Calculations with tblite at the GFN1-xTB level supply the minimum direct gap, effective hole mass and mean nearest-neighbour distance of the 11 crystals that contain molybdenum assembled in the table. Mean atomic masses are included for reference and follow from the formulas rather than from any calculation.

```
crystal     structure  minimum direct gap (eV)  hole mass (mₑ)  mean nearest-neighbour distance (Å)  mean atomic mass (u)
W2Mo2Se7S          Cm                      1.4             0.7                                 2.52                    95
WMoSe4          P-6m2                      1.3             0.7                                 2.55                    99
WMoS4              Cm                      1.8             0.8                                 2.42                    68
W3MoSe8          Imm2                      1.5             0.8                                 2.53                   107
WMoSe4          P-3m1                      1.2             0.8                                 2.55                    99
WMoS4            C2/m                      1.7             0.8                                 2.42                    68
WMo3TeS7         P3m1                      1.1             1.0                                 2.47                    69
WMo3Se8          Imm2                      1.2             1.0                                 2.56                    92
W2Mo2Se3S5         Pm                      1.5             1.0                                 2.45                    80
W2Mo2Se5S3         Pm                      1.5             1.1                                 2.47                    88
Mo4Se5S3           Cm                      1.3             1.3                                 2.51                    73
```

On the whole, the mean nearest-neighbour distance and the minimum direct gap move in opposite directions: where the mean nearest-neighbour distance is larger, the minimum direct gap is usually smaller. One departure from the trend concerns WMoSe4 (P-6m2) and WMo3TeS7. Although the mean nearest-neighbour distance of WMoSe4 (P-6m2) is larger, at 2.55 Å compared with 2.47 Å, its minimum direct gap is larger, 1.3 eV against 1.1 eV. The largest minimum direct gap in the set belongs to WMoS4 (Cm) (1.8 eV), and the smallest to WMo3TeS7 (1.1 eV).